This table covers 11 point defects in crystals that contain oxygen. Its columns give the maximum gap near the Fermi level and distance to the site's neighbours. The numbers come from PBEsol calculations run in VASP.

| crystal | crystal structure | defect | max. gap near the Fermi level (eV) | mean distance to neighbours (Å) |
|---|---|---|---|---|
| Na3AgO | Pm-3m | Hg-doped, cell of 35 atoms | 0.31 | 3.33 |
| LuH3O3 | P6_3 | La-doped, cell of 28 atoms | 3.72 | 2.64 |
| Ag5IO6 | R-3c | Cu-doped, cell of 24 atoms | 0.24 | 2.61 |
| LiNbO2 | P6_3/mmc | 25% Na | 2.18 | 2.31 |
| Al2CO | P-6m2 | N-doped, cell of 32 atoms | 1.67 | 2.03 |
| GeSn3O8 | Cmmm | Ga-doped, cell of 24 atoms | 1.16 | 2.01 |
| MgTa2O6 | P4_2/mnm | Ti-doped, cell of 36 atoms | 2.75 | 1.97 |
| Li2TaNbO6 | R3 | Re-doped, cell of 40 atoms | 1.91 | 1.95 |
| KLaTi2O6 | P4/mmm | 4.17% N | 1.39 | 1.92 |
| Mg3ZnSn2O8 | R-3m | Al-doped, cell of 28 atoms | 1.53 | 1.83 |
| NbAsO5 | P4/nmm | Ge-doped, cell of 28 atoms | 3.32 | 1.74 |

Sorting the crystals by maximum gap near the Fermi level does not sort them by distance to the site's neighbours. No clear link between the two appears here. The distance to the site's neighbours is largest for Hg-doped Na3AgO. Its value is 3.33 Å. The distance to the site's neighbours is smallest for Ge-doped NbAsO5. Its value is 1.74 Å.